This table covers 6 films with (11-20) faces. For each, the ionisation energy, electron affinity and minimum direct gap were computed with PBEsol. CP2K 2026.2 was used. The crystal structures were relaxed beforehand with PBE. This is a different method.

| crystal | crystal structure | film | ionisation energy (eV) | electron affinity (eV) | minimum direct gap (eV) |
|---|---|---|---|---|---|
| La2AgIrSb2(11-20) | R3m | 4.7 Å | 3.40 | 2.8 | 0.57 |
| TaGaC2(11-20) | R3m | 8.6 Å | 4.30 | 3.7 | 0.70 |
| SrSnSe2(11-20) | R-3m | 4.4 Å | 4.49 | 2.5 | 2.02 |
| Si2Ge3Sn(11-20) | P3m1 | 4.1 Å, H-capped | 4.72 | 2.8 | 1.97 |
| ZnGeN2(11-20) | R3m | 4.8 Å | 5.63 | 5.1 | 0.81 |
| AlN(11-20) | wurtzite | 7.8 Å | 5.78 | 3.2 | 2.63 |

When the crystals are compared, a higher ionisation energy is usually matched by a larger minimum direct gap. Against this tendency, the minimum direct gap of ZnGeN2(11-20) (0.81 eV) is smaller than that of SrSnSe2(11-20) (2.02 eV), although ZnGeN2(11-20) has a higher ionisation energy (5.63 eV against 4.49 eV). The minimum direct gap ranges from 0.57 eV for La2AgIrSb2(11-20) to 2.63 eV for AlN(11-20).